Table of lattice parameter a, density of states near the Fermi level and density for crystals of space group I4/mmm that contain arsenic

The table holds the lattice parameter a, density of states near the Fermi level and density of 11 crystals of space group I4/mmm that contain arsenic. All values are my own calculations with PBE, run in Quantum ESPRESSO.

```
crystal,a (Å),DOS within 0.2 eV of the Fermi level (states/eV per atom),density (g/cm³)
BaSrAs,4.9302,0.45,4.69
BaPd2As2,4.5327,0.46,7.58
CaPd2As2,4.3609,0.39,6.84
SrRu2As2,4.2126,0.37,7.26
BaRu2As2,4.2006,0.37,7.45
SrNi2As2,4.1582,0.64,6.40
BaMn2As2,3.9036,0.72,6.39
Bi4As,3.8243,0.66,10.31
Pb4As,3.7087,0.50,10.06
Sn4As,3.6097,0.56,6.93
AsP4,3.4691,0.37,3.69
```

The lattice parameter a and the density of states near the Fermi level appear unrelated here. For the 4 entries that contain barium, the mean lattice parameter a comes to 4.3918 Å, compared with 3.9062 Å for all others.